Calculated band gap, ionisation energy and electron affinity for films with (010) faces

For 8 films with (010) faces, the table gives band gap, ionisation energy and electron affinity. Everything in it was computed with SCAN in GPAW. Before these calculations, the structures had been relaxed with PBE, which is another method.

| crystal | crystal structure | film | band gap (eV) | ionisation energy (eV) | electron affinity (eV) |
|---|---|---|---|---|---|
| Ga3Sb2P(010) | Imm2 | 12.7 Å | 0.4 | 4.7 | 4.33 |
| GaIn2SbAs2(010) | Imm2 | 6.5 Å | 0.4 | 4.7 | 4.24 |
| Al3GaAs3P(010) | Cm | 6.0 Å | 0.6 | 5.6 | 5.03 |
| Ga3AsP2(010) | Imm2 | 11.8 Å | 1.2 | 5.4 | 4.16 |
| AlGa4P5(010) | Imm2 | 9.7 Å | 1.3 | 5.7 | 4.47 |
| Al2GaAs2P(010) | Imm2 | 12.0 Å | 1.4 | 5.5 | 4.10 |
| Ga3AlAs4(010) | Cm | 8.1 Å | 1.7 | 5.5 | 3.85 |
| YF3(010) | Pnma | 6.9 Å | 7.8 | 9.6 | 1.82 |

Crystals with a larger band gap mostly have a higher ionisation energy as well, though not in every case. A case that breaks the pattern is Ga3AlAs4(010). Its band gap is larger than that of AlGa4P5(010) (1.7 eV vs. 1.3 eV), and still its ionisation energy is lower, 5.5 eV against 5.7 eV for AlGa4P5(010).